Below are the minimum direct gap, ionisation energy and electron affinity of 19 films that contain oxygen. All values were calculated with PBEsol in SIESTA. All structures used here had first been relaxed with PBE.

```
crystal,crystal structure,film,minimum direct gap (eV),ionisation energy (eV),electron affinity (eV)
Mg3CdO4(010),C2/m,6.2 Å,0.9,4.5,3.55
HfSiO4(010),Cmmm,9.8 Å,1.0,6.8,5.82
In2Ge2O7(110),C2/m,5.3 Å,1.5,7.2,5.81
MgZnO2(11-20),P3m1,8.2 Å,2.0,5.4,3.40
ZrTiO4(100),C2/m,10.3 Å,2.0,5.8,3.95
AlGaWO6(100),P-42_1m,4.6 Å,2.4,7.6,5.20
TiO2(010),Pbca,9.3 Å,2.6,7.7,5.15
Sr2HfSnO6(100),I4/m,11.5 Å,2.6,5.8,3.24
TaNbO5(010),Cm,3.9 Å,2.7,6.5,3.94
MgTiO3(11-20),R-3,7.6 Å,2.8,6.7,3.92
AlGaO3(100),C2/m,11.8 Å,2.8,6.9,4.07
MgWO4(001),P2/c,7.5 Å,2.8,6.7,4.00
MgNb2O6(100),P-42_1m,9.5 Å,3.0,7.5,4.55
RbLuSO(11-20),R3m,3.7 Å,3.0,4.6,1.60
ZrHfO4(001),P2_1,15.9 Å,3.3,4.2,0.96
MgSiO3(11-20),R3c,9.8 Å,3.3,6.4,3.14
Y2HfO5(001),Cmcm,16.3 Å,3.8,4.2,0.63
KBrO3(11-20),R3m,9.1 Å,4.2,6.5,2.29
LiTaO3(0001),R-3,9.7 Å,4.5,6.8,2.33
```

The minimum direct gap of LiTaO3(0001), 4.5 eV, is the largest value in the table, and that of Mg3CdO4(010), 0.9 eV, is the smallest. As a tendency, the electron affinity decreases as the minimum direct gap increases, so crystals with a larger minimum direct gap mostly show a smaller electron affinity. Compared with MgZnO2(11-20), MgNb2O6(100) has a larger minimum direct gap (3.0 eV against 2.0 eV) but a larger electron affinity (4.55 eV against 3.40 eV), which runs against the trend.